**Computed mean nearest-neighbour distance and band gap for a set of crystals of space group P-31m that contain oxygen**

Calculations with PBE in VASP supply the mean nearest-neighbour distance and band gap of the 8 crystals of space group P-31m that contain oxygen gathered in the following table.

```json
[
  {"crystal": "AlGa2In3Cu6O12", "mean nearest-neighbour distance (Å)": 1.925, "band gap (eV)": 0.45},
  {"crystal": "SrAs2O6", "mean nearest-neighbour distance (Å)": 1.946, "band gap (eV)": 3.24},
  {"crystal": "Cu5Pb2O6", "mean nearest-neighbour distance (Å)": 1.967, "band gap (eV)": 0.00},
  {"crystal": "AlGaIn2O4", "mean nearest-neighbour distance (Å)": 2.047, "band gap (eV)": 0.00},
  {"crystal": "Au5Pb2O6", "mean nearest-neighbour distance (Å)": 2.153, "band gap (eV)": 0.00},
  {"crystal": "Ag5Pb2O6", "mean nearest-neighbour distance (Å)": 2.184, "band gap (eV)": 0.00},
  {"crystal": "Na5Pb2O6", "mean nearest-neighbour distance (Å)": 2.205, "band gap (eV)": 0.00},
  {"crystal": "Zr10Al6O", "mean nearest-neighbour distance (Å)": 2.636, "band gap (eV)": 0.00}
]
```

The mean nearest-neighbour distance ranges from 1.925 Å for AlGa2In3Cu6O12 to 2.636 Å for Zr10Al6O. Broadly, the band gap and the mean nearest-neighbour distance move in opposite directions, with some exceptions. For SrAs2O6, the band gap of 3.24 eV exceeds the 0.45 eV of AlGa2In3Cu6O12, yet its mean nearest-neighbour distance is larger, 1.946 Å against 1.925 Å, contrary to the trend. In the series Cu5Pb2O6 1.967 Å, Ag5Pb2O6 2.184 Å, Au5Pb2O6 2.153 Å, the mean nearest-neighbour distance follows no steady direction.